Using VASP 6.6.1 and optB86b-vdW, we obtained the densities of states near the Fermi level of 11 crystals of space group Pm, listed in the table that follows. All structures were taken from an earlier relaxation with r2SCAN. We include the mean atomic mass for reference. It is obtained from the formula, not computed.

| crystal | DOS within 0.2 eV of the Fermi level (states/eV per atom) | mean atomic mass (u) |
|---|---|---|
| PdPtIr2Si4 | 0.17 | 100 |
| Al3InSbN3 | 0.19 | 45 |
| Zr3TiSi4 | 0.29 | 54 |
| Ni3RuSiGe3 | 0.30 | 65 |
| HfTi3Si4 | 0.30 | 54 |
| Ni3IrSiGe3 | 0.31 | 77 |
| Ni3PdSiGe3 | 0.31 | 66 |
| CoNi3SiGe3 | 0.33 | 60 |
| Ni3PtSiGe3 | 0.33 | 77 |
| Zr2TiPdSi4 | 0.41 | 56 |
| Hf2TiNiSi4 | 0.57 | 72 |

Looking at the density of states near the Fermi level, the largest value belongs to Hf2TiNiSi4 (0.57 states/eV per atom) and the smallest to PdPtIr2Si4 (0.17 states/eV per atom). We find no clear relation between the mean atomic mass and the density of states near the Fermi level in this table. The mean density of states near the Fermi level is 0.39 states/eV per atom among the 4 entries that contain titanium and 0.28 states/eV per atom among those that do not.